**Computed formation energy and lattice parameter c in crystals of space group I422 that contain copper**

Each of the 12 crystals of space group I422 that contain copper below was calculated with PBE in VASP 6.6.1, and the table gives the resulting formation energy and lattice parameter c.

```
crystal       formation energy (eV/atom)   c (Å)
ZnAl4Cu                          -0.0534  4.9256
Al4CuIr                          -0.4278  5.0082
Al4CuPt                          -0.4497  5.0141
Al4CuRh                          -0.4314  5.0519
Al4CuRu                          -0.3199  5.1708
Zr4CoCu                          -0.1834  5.2342
MnAl4Cu                          -0.1908  5.2498
In4NiCu                          -0.0542  5.3875
In4CuPd                          -0.1970  5.4643
In4CuAu                          -0.0755  5.5191
In4CuAg                           0.0034  5.5751
BaSrCu4B4O12                     -1.9130  7.1505
```

In this table the formation energy and the lattice parameter c show no clear relation. Averaged over the 6 crystals that contain aluminium, the lattice parameter c is 5.0701 Å. Over the rest it is 5.7218 Å. The largest lattice parameter c in the set belongs to BaSrCu4B4O12 at 7.1505 Å, the smallest to ZnAl4Cu at 4.9256 Å.